**Computed band gap, density and volume per atom across crystals of space group P6_3/mmc that contain oxygen**

Below are the band gap, density and volume per atom for 11 crystals of space group P6_3/mmc that contain oxygen, calculated with r2SCAN as implemented in VASP. The mean atomic mass is included for reference and follows from the formula, not from any calculation.

```
crystal    mean atomic mass (u)  band gap (eV)  density (g/cm³)  volume per atom (Å³)
InHgO2                     86.9           0.00             9.01                 16.00
GaAgO2                     52.4           1.11             7.24                 12.01
InAgO2                     63.7           0.73             7.14                 14.81
BaNbO3                     55.6           0.00             6.52                 14.17
AlAgO2                     41.7           1.91             6.30                 10.99
ScZn4InO7                  41.0           1.76             5.49                 12.41
Mg2In2O5                   39.8           2.01             5.10                 12.95
SrO                        51.8           3.00             4.21                 20.43
KLaO2                      52.5           1.61             3.93                 22.19
LiAlO2                     16.5           4.54             2.82                  9.70
K2CO3                      23.0           4.11             2.35                 16.26
```

The series AlAgO2 1.91 eV, GaAgO2 1.11 eV, InAgO2 0.73 eV changes only one element, moving down a group, and the band gap decreases each time. As a rough rule in this table, the band gap is smaller for crystals whose mean atomic mass is higher, although not every pair follows it. One pair that goes against the trend is SrO and ScZn4InO7. The mean atomic mass is 51.8 u for SrO and 41.0 u for ScZn4InO7, while the band gap is 3.00 eV and 1.76 eV, so the band gap of SrO is larger despite its higher mean atomic mass. GaAgO2 and SrO have nearly the same mean atomic mass (52.4 u and 51.8 u), yet their band gap differs clearly, at 1.11 eV and 3.00 eV.